## Band gaps for a set of crystals that contain chlorine

The band gaps of 10 crystals that contain chlorine were calculated with GPAW at the HSE06@PBE level and are collected in the table. All structures were relaxed with PBEsol before these calculations. Unlike the other columns, the mean atomic mass comes straight from the formula rather than from the calculations.

```
crystal       structure  band gap (eV)  mean atomic mass (u)
Cs2Pb2I3Cl3       P-4m2            2.0                   117
Pb5Br8Cl2          P4/n            3.4                   116
InTlBrCl           P4mm            1.8                   109
Cs2CdSnBr5Cl       Amm2            1.2                    93
Rb2TeI3Cl3          R3m            2.4                    87
PbClF            P4/nmm            4.4                    87
KAgCl2           P4/mmm            2.9                    54
SrCl2              Pnma            6.8                    53
Na5Br2Cl3          C2/m            5.8                    38
NaCl           P6_3/mmc            6.1                    29
```

In most cases a crystal with a larger band gap has a lower mean atomic mass. Compare Cs2Pb2I3Cl3 and Cs2CdSnBr5Cl: 2.0 eV against 1.2 eV for the band gap, but 117 u against 93 u for the mean atomic mass, so the mean atomic mass of Cs2Pb2I3Cl3 is higher despite its larger band gap. At the top end, SrCl2 reaches a band gap of 6.8 eV, and at the bottom end Cs2CdSnBr5Cl has 1.2 eV.